**Crystals that contain nitrogen: band gap, transverse speed of sound and bulk modulus**

This page collects calculated band gap, transverse speed of sound and bulk modulus for 11 crystals that contain nitrogen. The calculations used GFN1-xTB as implemented in tblite 0.8.0.

| crystal | structure | band gap (eV) | transverse speed of sound (km/s) | bulk modulus (GPa) |
|---|---|---|---|---|
| ZrSi5N8 | F-43m | 2.0 | 4.8 | 214.6 |
| Si5SnN8 | F-43m | 3.0 | 5.3 | 200.8 |
| B8P7N | P3m1 | 1.9 | 7.1 | 177.3 |
| B6PN5 | R3 | 6.2 | 9.1 | 317.5 |
| B4PN3 | P-43m | 4.8 | 8.6 | 292.7 |
| B6AsP2N3 | P31m | 0.7 | 6.6 | 210.9 |
| Si4GePbN8 | F-43m | 2.0 | 4.8 | 188.0 |
| B4P3N | P6_3mc | 2.3 | 7.4 | 198.0 |
| ZrSi4GeN8 | F-43m | 2.0 | 4.5 | 203.9 |
| AlB4As4N | R3m | 1.1 | 4.5 | 144.6 |
| BN | zinc blende | 9.8 | 10.1 | 389.7 |

The bulk modulus and the band gap tend to rise together: where the bulk modulus is higher, the band gap is usually larger. Compare B6AsP2N3 and Si4GePbN8: the bulk modulus of B6AsP2N3 is higher (210.9 GPa against 188.0 GPa), while its band gap of 0.7 eV is smaller than the 2.0 eV of Si4GePbN8.

ZrSi5N8 and Si5SnN8 form a further exception. ZrSi5N8's bulk modulus is higher, at 214.6 GPa against 200.8 GPa, and still its band gap is smaller: 2.0 eV against 3.0 eV for Si5SnN8. BN has the highest bulk modulus, at 389.7 GPa. AlB4As4N has the lowest, at 144.6 GPa.